### Films with (001) faces that contain iron: mean nearest-neighbour distance and surface energy

What follows is a table of 8 films with (001) faces that contain iron. The mean nearest-neighbour distance and surface energy given for each were calculated in MACE with MACE-MPA-0.

```
crystal,crystal structure,film,mean nearest-neighbour distance (Å),surface energy (J/m²)
Al3Fe4(001),I4/mmm,9.8 Å,2.509,1.28
FeNi(001),Pmma,17.2 Å,2.489,2.39
Fe3Ni2(001),C2/m,11.0 Å,2.448,2.35
Fe(001),fcc,10.2 Å,2.442,2.26
RbFeS2(001),C2/c,7.2 Å,2.434,0.52
Mn2Fe3(001),C2/m,4.4 Å,2.428,2.43
FeGe(001),P2_13,7.0 Å,2.398,1.38
FeMoSi2(001),P2_1,9.4 Å,2.372,2.36
```

One looks in vain here for a clear link between the mean nearest-neighbour distance and the surface energy. The mean nearest-neighbour distance spans a range from 2.372 Å for FeMoSi2(001) up to 2.509 Å for Al3Fe4(001).